I computed density of states near the Fermi level and Fermi velocity for 6 crystals that contain molybdenum with PBE+SOC, using GPAW. The results are in the table. The geometries come from an earlier PBE relaxation. The mean atomic mass is not computed. I derived it from the formula.

```
crystal  structure  DOS within 0.2 eV of the Fermi level (states/eV per atom)  mean Fermi velocity (×10⁵ m/s)  mean atomic mass (u)
MoN        WC type                                                        0.6                            5.96                 54.98
TiMo          Cmmm                                                        1.2                            4.35                 71.91
MoP        WC type                                                        0.4                            5.93                 63.46
MoC        WC type                                                        0.2                            5.43                 53.98
PtMo          Pmma                                                        0.8                            3.36                145.52
MoSb       WC type                                                        0.5                            4.93                108.86
```

The Fermi velocity is highest for MoN, with 5.96 ×10⁵ m/s, and lowest for PtMo, with 3.36 ×10⁵ m/s. A higher Fermi velocity tends to go with a lower mean atomic mass, though not in every case. MoN and MoC go against this. MoN has the higher Fermi velocity (5.96 ×10⁵ m/s against 5.43 ×10⁵ m/s), yet its mean atomic mass is higher: 54.98 u against 53.98 u.